Minimum direct gap, electron affinity and ionisation energy of films with (110) faces

This table covers 12 films with (110) faces. For each crystal it gives the minimum direct gap, electron affinity and ionisation energy. The values come from calculations with TPSS, run in VASP 6.6.1. The crystal structures had been relaxed beforehand with a different method, r2SCAN.

```
crystal       crystal structure    film  minimum direct gap (eV)  electron affinity (eV)  ionisation energy (eV)
InN(110)            zinc blende  16.1 Å                     0.26                     4.8                   5.036
InSb(110)           zinc blende  11.7 Å                     0.69                     3.9                   4.526
Cd2TeSe(110)             Pmn2_1   8.0 Å                     1.18                     4.3                   5.436
SnO2(110)                rutile   6.8 Å                     1.41                     6.4                   7.779
ZnO(110)            zinc blende   6.4 Å                     1.44                     4.4                   5.837
AlP(110)            zinc blende  17.4 Å                     1.61                     4.5                   5.749
LiInO2(110)            I4_1/amd   6.1 Å                     1.84                     3.6                   5.442
ZnSe(110)           zinc blende   6.0 Å                     2.18                     3.5                   5.696
ZnF2(110)                rutile  10.2 Å                     3.35                     4.7                   8.034
NaI(110)              rock salt  11.3 Å                     3.52                     2.1                   5.642
Na2PtH6(110)              Fm-3m  10.2 Å                     4.05                     2.4                   6.417
H4BrN(110)                P-43m  14.0 Å                     4.06                     1.5                   5.597
```

- Among these crystals, the minimum direct gap is largest for H4BrN(110) (4.06 eV). It is smallest for InN(110) (0.26 eV).
- In most cases, the crystal with the larger electron affinity has the smaller minimum direct gap.
- ZnF2(110) and InSb(110) form an exception. ZnF2(110) has the larger electron affinity of the two, with 4.7 eV against 3.9 eV. Its minimum direct gap, however, is larger, with 3.35 eV against 0.69 eV.
- The comparison of AlP(110) with Cd2TeSe(110) also runs against the tendency. The electron affinity is 4.5 eV for AlP(110) and 4.3 eV for Cd2TeSe(110), so it is larger for AlP(110). The minimum direct gap is 1.61 eV for AlP(110) and 1.18 eV for Cd2TeSe(110), so it is larger for AlP(110).
- Consider the 3 crystals that contain indium. Their minimum direct gap has a mean of 0.93 eV. The other crystals have a mean minimum direct gap of 2.53 eV.